For 10 crystals that contain phosphorus, Quantum ESPRESSO calculations at the r2SCAN level give the minimum direct gaps shown below. The geometries come from an earlier relaxation with PBEsol. Mean atomic mass comes from the formula, not from the calculations.

```
crystal   structure  minimum direct gap (eV)  mean atomic mass (u)
Zn3P2      P4_2/nmc                    0.664                 51.62
Au4PF         P-43m                    0.793                139.64
BaNaP         P-62m                    1.211                 63.76
CdHgPBr        Pmm2                    1.370                105.97
Al2BP3         P3m1                    1.379                 26.28
NaCaP         P-62m                    1.738                 31.35
NaSrP         P-62m                    1.762                 47.19
Na3PS4        I-43m                    2.575                 28.52
BP         wurtzite                    2.905                 20.89
BaZrP2O8      P-3m1                    4.680                 34.87
```

Minimum direct gap ranges from 0.664 eV for Zn3P2 to 4.680 eV for BaZrP2O8. As minimum direct gap rises, mean atomic mass mostly falls. Against this tendency, the minimum direct gap of BaZrP2O8 exceeds that of Al2BP3 (4.680 eV against 1.379 eV), while its mean atomic mass is higher: 34.87 u against 26.28 u.